For 6 crystals of space group P-42m I have put together the band gaps below. None of these numbers are measured. They come from PBEsol calculations run in GPAW. For the crystal structures, a relaxation with another method, PBE, was done first. The mean atomic mass column did not need any calculation, since it comes straight from the chemical formula.

| crystal | mean atomic mass (u) | band gap (eV) |
|---|---|---|
| MnAg7As4 | 92.5 | 0.0 |
| Al2HgS4 | 54.7 | 1.4 |
| Ga2HgS4 | 66.9 | 1.1 |
| Cd3Cu3P4 | 65.2 | 0.0 |
| ZrHf2SnO8 | 57.9 | 3.7 |
| In2HgS4 | 79.8 | 1.0 |

Look at Al2HgS4 1.4 eV, Ga2HgS4 1.1 eV, In2HgS4 1.0 eV, where just one element goes down the periodic table within its group. The band gap decreases throughout. On the whole, the mean atomic mass goes down as the band gap goes up: where the band gap is larger, the mean atomic mass is mostly lower. Compare In2HgS4 with Cd3Cu3P4: the band gap is 1.0 eV for In2HgS4 and 0.0 eV for Cd3Cu3P4, so In2HgS4 has the larger band gap. Even so, its mean atomic mass of 79.8 u is higher than the 65.2 u of Cd3Cu3P4.